Calculations with PBE in the unnamed plane-wave code gave the mean nearest-neighbour distance, net spin moment per atom, work function and density of states near the Fermi level of the 9 films that contain manganese in this table.

```
crystal,crystal structure,film,mean nearest-neighbour distance (Å),net moment per atom (μB),work function (eV),DOS within 0.2 eV of the Fermi level (states/eV per atom)
MnFeB8(110),P2/m,7.5 Å,1.74,0.0,5.0,0.323
Mn2WB4(010),Immm,7.7 Å,1.95,0.6,5.0,0.477
TaMn(100),Cmmm,9.6 Å,2.55,0.8,3.6,0.841
LaMn2Si2(101),I4/mmm,11.3 Å,2.50,0.9,4.5,0.772
Mn3Ga2InNi6(10-10),P-3m1,7.2 Å,2.44,1.1,4.4,0.662
Mn4Al2BiSb(100),–,"10 Å, Bi at the surface",2.59,1.4,4.0,0.745
Mn4Al2PbSb(100),–,"10 Å, Pb at the surface",2.58,1.4,4.1,0.793
MnFeCoNi(110),P4mm,6.1 Å,2.42,2.2,4.7,0.753
MnFe2Co(010),Imm2,8.1 Å,2.41,2.2,4.7,1.120
```

Crystals with a larger work function mostly have a smaller mean nearest-neighbour distance. Compare LaMn2Si2(101) and Mn3Ga2InNi6(10-10): LaMn2Si2(101) has the larger work function (4.5 eV, 4.4 eV), but the larger mean nearest-neighbour distance (2.50 Å, 2.44 Å). Mn4Al2BiSb(100) has the largest mean nearest-neighbour distance in the table, 2.59 Å. MnFeB8(110) has the smallest mean nearest-neighbour distance, 1.74 Å.